### Results for crystals of space group P6_222: formation energy and density of states near the Fermi level

For 6 crystals of space group P6_222, the formation energy and density of states near the Fermi level were calculated with r2SCAN, using VASP, and are summarised in the table. Unlike the other values, the mean atomic mass was not calculated but taken from the formula.

| crystal | mean atomic mass (u) | formation energy (eV/atom) | DOS within 0.2 eV of the Fermi level (states/eV per atom) |
|---|---|---|---|
| WC2 | 69.3 | 1.2862 | 0.31 |
| TaSi2 | 79.0 | −0.4479 | 0.33 |
| TaGe2 | 108.7 | −0.1949 | 0.34 |
| NbGe2 | 79.4 | −0.3352 | 0.41 |
| WAs2 | 111.2 | 0.4665 | 0.48 |
| VGe2 | 65.4 | −0.1334 | 0.59 |

Within this set, the density of states near the Fermi level cannot be inferred from the mean atomic mass, as no clear relation between them is seen. With one element moved down its group and the rest kept, the density of states near the Fermi level drops step by step (VGe2 0.59 states/eV per atom, NbGe2 0.41 states/eV per atom, TaGe2 0.34 states/eV per atom). For VGe2, a density of states near the Fermi level of 0.59 states/eV per atom is obtained, the highest in the table. The lowest, 0.31 states/eV per atom, is obtained for WC2.